The table lists the mean nearest-neighbour distance and electronic permittivity of 12 crystals of space group Imm2, calculated with PBEsol in VASP.

```
crystal      mean nearest-neighbour distance (Å)  electronic relative permittivity
Sc2Ga2InN5                                2.1547                             9.363
Sc2AlGaInN5                               2.1335                             8.600
Zn3SeS2                                   2.3380                             6.490
BaSrTi2O6                                 2.0671                             6.226
BaSc2TiO6                                 1.9813                             5.109
SrSc2TiO6                                 1.9713                             4.874
BaSrZr2O6                                 2.1946                             4.812
CaSc2TiO6                                 1.9607                             4.729
ScAl2InO6                                 1.9255                             4.483
ZnSiO3                                    1.8321                             4.076
NaPO2                                     1.7640                             3.123
Na3PN2O6                                  1.6114                             2.512
```

- Of the crystals in the table, Sc2Ga2InN5 has the highest electronic permittivity, 9.363, and Na3PN2O6 the lowest electronic permittivity, 2.512.
- The electronic permittivity and the mean nearest-neighbour distance mostly rise together: crystals with a higher electronic permittivity usually show a larger mean nearest-neighbour distance.
- Compare BaSrTi2O6 and BaSrZr2O6: the first has the higher electronic permittivity, 6.226 against 4.812, but its mean nearest-neighbour distance is smaller, 2.0671 Å against 2.1946 Å.
- The tendency also fails for Sc2Ga2InN5 and Zn3SeS2. Of the two, Sc2Ga2InN5 has the higher electronic permittivity, at 9.363 against 6.490, while its mean nearest-neighbour distance (2.1547 Å) is smaller than that of Zn3SeS2 (2.3380 Å).
- For CaSc2TiO6 4.729, SrSc2TiO6 4.874, BaSc2TiO6 5.109, the electronic permittivity increases each time the changing element is replaced by the one below it in the group.
- Among the crystals, 9 contain oxygen. Their electronic permittivities average 4.438, those of the others 8.151.